For 9 crystals of space group R32 that contain oxygen we calculated density and volume per atom with PET-OMat-S, using UPET, and collected the results in the table.

<table>
<tr><th>crystal</th><th>density (g/cm³)</th><th>volume per atom (Å³)</th></tr>
<tr><td>InBiO3</td><td>8.15</td><td>15.145</td></tr>
<tr><td>SrSc2TiO6</td><td>4.10</td><td>13.027</td></tr>
<tr><td>LiTa2AgO6</td><td>8.08</td><td>11.767</td></tr>
<tr><td>Ba6Ni5O15</td><td>6.03</td><td>14.386</td></tr>
<tr><td>Ba6Pt5O15</td><td>7.98</td><td>16.324</td></tr>
<tr><td>MgSnO3</td><td>5.42</td><td>11.702</td></tr>
<tr><td>CaSc2NbO6</td><td>4.15</td><td>12.756</td></tr>
<tr><td>LaAl2BiO6</td><td>7.46</td><td>11.088</td></tr>
<tr><td>Ba6Pd5O15</td><td>6.39</td><td>15.954</td></tr>
</table>

The volumes per atom do not follow the densities in any recognisable pattern. For reference, the density follows from the mean atomic mass and the volume per atom: divide the first by the second, with mass in u and volume in Å³, and multiply by 1.6605 to get g/cm³. Of all entries, Ba6Pt5O15 has the largest volume per atom (16.324 Å³) and LaAl2BiO6 the smallest volume per atom (11.088 Å³). Of the crystals in the table, 3 contain barium. Their mean volume per atom is 15.555 Å³, and that of the others is 12.581 Å³. Replacing one element by its heavier group neighbours, as in Ba6Ni5O15 14.386 Å³, Ba6Pd5O15 15.954 Å³, Ba6Pt5O15 16.324 Å³, increases the volume per atom each time. These results do not show that each crystal can be made. Some of them exist only on paper.